Band gaps of crystals that contain oxygen

Logged here are 14 crystals that contain oxygen with their band gaps, computed at the WC level using PySCF. The geometries used here come from an earlier relaxation with PBE. The mean atomic mass is not a calculated result. It follows directly from the formula.

```
crystal	structure	band gap (eV)	mean atomic mass (u)
Eu3FeO	Pm-3m	0.00	105.5
HfO2	P4_2/nmc	4.63	70.2
TiSnPb2O6	Fm-3m	2.40	67.7
CaHfO3	cubic perovskite	3.56	53.3
BaTiO3	Amm2	2.28	46.6
BaTiO3	R3m	2.51	46.6
Zr2NbO6	P-3m1	0.00	41.3
ZrO2	P4_2/nmc	3.94	41.1
SnSiO4	F-43m	2.67	35.1
SrCaScVO6	I-4	1.49	32.0
TiO2	P4_2/nmc	2.43	26.6
TiO2	P4_2/mnm	1.73	26.6
MgO	P6_3/mmc	3.05	20.2
NaLiO	P6_3/mmc	2.87	15.3
```

No obvious pattern links the mean atomic mass of these crystals to their band gap. With a mean atomic mass of 41.3 u, Zr2NbO6 is very near ZrO2 at 41.1 u. The band gap is another matter: 0.00 eV against 3.94 eV. The band gap climbs steadily down the group in TiO2 (P4_2/nmc) 2.43 eV, ZrO2 3.94 eV, HfO2 4.63 eV, the rest of the formula staying the same. As is usual with WC, the band gaps here are likely smaller than measured ones.